Table: volume per atom, formation energy and maximum atomic spin moment for crystals that contain germanium

The table lists volume per atom, formation energy and maximum atomic spin moment for 8 crystals that contain germanium, calculated with PBE in VASP. The calculations do not produce the mean atomic mass. The formula determines it.

| crystal | structure | mean atomic mass (u) | volume per atom (Å³) | formation energy (eV/atom) | max. spin moment of an atom (μB) |
|---|---|---|---|---|---|
| Mn2CoGeB | I4/mcm | 50.4 | 11.2 | −0.064 | 1.39 |
| ZrNi6Ge6 | P6/mmm | 67.6 | 13.6 | −0.369 | 0.00 |
| Ti3Co2SiGe2 | Cmcm | 54.4 | 14.3 | −0.592 | 0.00 |
| Lu4Co7Ge6 | Im-3m | 91.1 | 15.1 | −0.586 | 0.00 |
| LuNiGe2 | Immm | 94.7 | 17.2 | −0.651 | 0.00 |
| Ni3Ge5As6 | I-43m | 70.6 | 18.9 | 0.042 | 0.00 |
| Ba2MgNi4Ge4 | Cmcm | 74.9 | 19.2 | −0.484 | 0.00 |
| Mn2Tl5Ge5 | Cmcm | 124.6 | 24.7 | 0.142 | 2.19 |

Across the table, mean atomic masses and volumes per atom mostly rise together. Not every pair follows the rule. The mean atomic mass of Lu4Co7Ge6 is higher than that of Ni3Ge5As6, 91.1 u against 70.6 u, yet its volume per atom, 15.1 Å³, is smaller than that of Ni3Ge5As6, 18.9 Å³.

Whether every crystal listed can be made remains open, since calculations of this kind do not show it. Some exist only on paper.